## The density, mean nearest-neighbour distance and density of states near the Fermi level of crystals that contain ruthenium from calculation

Using VASP 6.6.1, I obtained the density, mean nearest-neighbour distance and density of states near the Fermi level of 7 crystals that contain ruthenium at the MS-PBEl level. These calculated values are listed in the table. The mean atomic mass follows from the formula and does not depend on the calculations.

\begin{tabular}{lrrrr}
\hline
crystal & density (g/cm³) & mean atomic mass (u) & mean nearest-neighbour distance (Å) & DOS within 0.2 eV of the Fermi level (states/eV per atom) \\
\hline
IrRu (P-3m1) & 17.76 & 146.64 & 2.65 & 0.93 \\
PdRu (P-3m1) & 12.23 & 103.75 & 2.66 & 1.28 \\
RuMo (P-3m1) & 11.17 & 98.51 & 2.68 & 1.01 \\
Ru3As (Pm-3n) & 11.10 & 94.53 & 2.49 & 1.63 \\
Ta2RuCN2 (Pm) & 12.17 & 83.83 & 2.03 & 0.48 \\
RuWN2 (P3m1) & 11.45 & 78.23 & 2.02 & 0.57 \\
Ru3Si2 (P-3m1) & 8.64 & 71.88 & 2.43 & 1.01 \\
\hline
\end{tabular}

The mean nearest-neighbour distance ranges from 2.02 Å for RuWN2 to 2.68 Å for RuMo. I observe a general tendency for the mean atomic mass to be higher in crystals whose mean nearest-neighbour distance is larger, with some exceptions. I find a departure from this tendency in RuMo and IrRu. The mean nearest-neighbour distance is 2.68 Å for RuMo and 2.65 Å for IrRu, so it is larger for RuMo, yet the mean atomic mass of RuMo, 98.51 u, is lower than the 146.64 u of IrRu. I find a clear difference in mean atomic mass between IrRu and PdRu, 146.64 u against 103.75 u, even though their mean nearest-neighbour distances are close at 2.65 Å and 2.66 Å.